Transverse speed of sound and mean nearest-neighbour distance in crystals that contain nickel

The table below lists the transverse speed of sound and mean nearest-neighbour distance of 8 crystals that contain nickel, all calculated with SevenNet-l3i5 in SevenNet.

```
crystal              transverse speed of sound (km/s)  mean nearest-neighbour distance (Å)
NiO (R-3m)                                        3.5                                2.112
MnCoNi2 (P2/m)                                    3.2                                2.498
CoNiCu (I4mm)                                     3.0                                2.477
Co2NiCu (P2/m)                                    3.0                                2.478
Ti2NiPtSi2 (Pmn2_1)                               2.9                                2.453
MnCoNiPt (Pmm2)                                   2.7                                2.498
TiAl9Ni2Pt3 (R3)                                  2.3                                2.520
NiCu4Au3Sn4 (Amm2)                                1.3                                2.645
```

Of all the crystals in the table, NiO has the highest transverse speed of sound, at 3.5 km/s, and NiCu4Au3Sn4 has the lowest, at 1.3 km/s. There is a general tendency in the table for a higher transverse speed of sound to go along with a smaller mean nearest-neighbour distance. The tendency does not hold everywhere. Compared with Ti2NiPtSi2, MnCoNi2 has a higher transverse speed of sound (3.2 km/s against 2.9 km/s) but a larger mean nearest-neighbour distance (2.498 Å against 2.453 Å).